Crystals that contain titanium: Young's modulus, Debye temperature and maximum zone-centre phonon frequency without LO shift

The table below lists the Young's modulus, Debye temperature and maximum zone-centre phonon frequency without LO shift of 8 crystals that contain titanium, as calculated with SevenNet-0 in SevenNet.

| crystal | structure | Young's modulus (GPa) | elastic Debye temperature (K) | max. phonon at Γ, no LO shift (cm⁻¹) |
|---|---|---|---|---|
| TiVO4 | Pmc2_1 | 52 | 350 | 916.07 |
| MgTiO3 | R3c | 169 | 627 | 749.59 |
| CaTiO2F2 | R3m | 80 | 409 | 718.64 |
| Ti5Cr2N7 | C2/m | 226 | 616 | 634.75 |
| Ti3CrN4 | C2/m | 270 | 679 | 545.24 |
| TiAlCu | half-Heusler | 87 | 344 | 273.90 |
| TiAl3 | Cu3Au type | 29 | 232 | 254.89 |
| Ti2CuAg | P3m1 | 49 | 211 | 239.22 |

Of the crystals listed, Ti3CrN4 has the highest Young's modulus, at 270 GPa, and TiAl3 the lowest, at 29 GPa. As a rule, the crystals with the higher Young's modulus are also those with the higher Debye temperature. Ti5Cr2N7 and MgTiO3 run against this tendency. Although Ti5Cr2N7 has the higher Young's modulus (226 GPa, compared with 169 GPa for MgTiO3), its Debye temperature of 616 K is lower than the 627 K of MgTiO3.